## Change in volume per atom, substitution energy, distance to the site's neighbours and density of states near the Fermi level of point defects in crystals that contain titanium

We now look at 10 point defects in crystals that contain titanium. Their change in volume per atom, substitution energy, distance to the site's neighbours and density of states near the Fermi level, as given below, come from PBEsol calculations carried out in the unnamed plane-wave code.

```
crystal      crystal structure                      defect  change in volume (%)  substitution energy (eV)  mean distance to neighbours (Å)  DOS within 0.4 eV of the Fermi level (states/eV per atom)
Ti                         hcp  Pd-doped, cell of 36 atoms                -0.590                    -0.884                           2.8563                                                       1.30
TiAl                    P4/mmm  Ge-doped, cell of 32 atoms                -0.429                    -0.484                           2.7983                                                       0.86
Ti2Cu                   I4/mmm  Ag-doped, cell of 27 atoms                 1.446                     0.373                           2.7800                                                       0.77
TiPt3                 P6_3/mmc  Au-doped, cell of 32 atoms                 0.431                     0.909                           2.7773                                                       0.58
TiCo2              cubic Laves  Nb-doped, cell of 24 atoms                 0.557                     0.483                           2.7616                                                       1.41
ZrHfTi2Si8                  Cm  Nb-doped, cell of 24 atoms                 0.596                     0.511                           2.6879                                                       0.33
TiTaSi4                   Amm2  As-doped, cell of 30 atoms                 0.905                     1.062                           2.6503                                                       0.45
Ti3Ta3Al2C4               P3m1  Zr-doped, cell of 48 atoms                 0.984                     0.308                           2.2004                                                       0.34
TiNbS4                    Cmmm   N-doped, cell of 24 atoms                -1.668                     0.907                           1.9912                                                       0.39
TiN                  rock salt  Si-doped, cell of 54 atoms                -0.557                     3.323                           1.9423                                                       0.38
```

The density of states near the Fermi level ranges from 0.33 states/eV per atom for Nb-doped ZrHfTi2Si8 up to 1.41 states/eV per atom for Nb-doped TiCo2. There is a general tendency for the distance to the site's neighbours to be larger in crystals whose density of states near the Fermi level is higher. An exception appears with N-doped TiNbS4 and Nb-doped ZrHfTi2Si8. The distance to the site's neighbours of N-doped TiNbS4 is smaller (1.9912 Å, against 2.6879 Å for Nb-doped ZrHfTi2Si8), even though N-doped TiNbS4 has the higher density of states near the Fermi level (0.39 states/eV per atom, against 0.33 states/eV per atom). A similar case involves Nb-doped TiCo2 and Ge-doped TiAl. Comparing the two, Nb-doped TiCo2 has the higher density of states near the Fermi level at 1.41 states/eV per atom, whereas Ge-doped TiAl has 0.86 states/eV per atom. Even so, the distance to the site's neighbours of Nb-doped TiCo2 is smaller than that of Ge-doped TiAl, 2.7616 Å against 2.7983 Å.